Calculated elastic constant C11 and transverse speed of sound: crystals of space group I4/mmm

For each of 13 crystals of space group I4/mmm, the table gives elastic constant C11 and transverse speed of sound. These are PET-OMAD-S results obtained with UPET 0.3.1.

| crystal | C11 (GPa) | transverse speed of sound (km/s) |
|---|---|---|
| LiNi2P2 | 199.0 | 2.93 |
| Ca2As | 75.8 | 3.11 |
| Ca4Sb2O | 102.0 | 2.90 |
| Nb2W3 | 351.9 | 2.35 |
| Sr2Hg | 43.3 | 1.56 |
| YSc4N5 | 397.1 | 5.66 |
| CaFe2As2 | 204.8 | 3.13 |
| C | 923.4 | 11.14 |
| Ca2Sb | 64.6 | 2.70 |
| TiGa3 | 186.7 | 3.11 |
| La2Bi | 80.1 | 1.11 |
| SrAg2Si2 | 135.3 | 2.70 |
| SrFe2P2 | 216.3 | 3.24 |

In most cases, the higher the elastic constant C11, the higher the transverse speed of sound. Compare Nb2W3 and Ca2As: elastic constant C11 351.9 GPa against 75.8 GPa, transverse speed of sound 2.35 km/s against 3.11 km/s. Here the higher elastic constant C11 comes with a transverse speed of sound that is lower. The transverse speed of sound of C, 11.14 km/s, is the highest in the table. That of La2Bi, 1.11 km/s, is the lowest.